## Calculated Young's modulus and elastic constant C12 of crystals of two elements

For 7 crystals of two elements we tabulate the Young's modulus and elastic constant C12. These are computed results, obtained with PET-OMAD-S using UPET 0.3.1. The mean atomic mass is simply read off from the formula of each crystal, not obtained from the calculations.

\begin{tabular}{lrrrr}
\hline
crystal & structure & mean atomic mass (u) & Young's modulus (GPa) & C12 (GPa) \\
\hline
Mn2B & I4/mcm & 40 & 425 & 192.90 \\
V2In & I4/mmm & 72 & 177 & 133.34 \\
SiGe & rock salt & 50 & 102 & 32.10 \\
Cu3As & Cu3Au type & 66 & 94 & 102.27 \\
TeO2 & P4\_32\_12 & 53 & 79 & 47.52 \\
CaPd & CsCl type & 73 & 51 & 53.20 \\
KH & rock salt & 20 & 26 & 5.63 \\
\hline
\end{tabular}

There is a tendency, rather than a strict rule, for a higher elastic constant C12 to accompany a higher Young's modulus. Compare CaPd with SiGe. The elastic constant C12 is 53.20 GPa for CaPd and 32.10 GPa for SiGe, so CaPd has the higher elastic constant C12, but its Young's modulus is lower: 51 GPa against 102 GPa.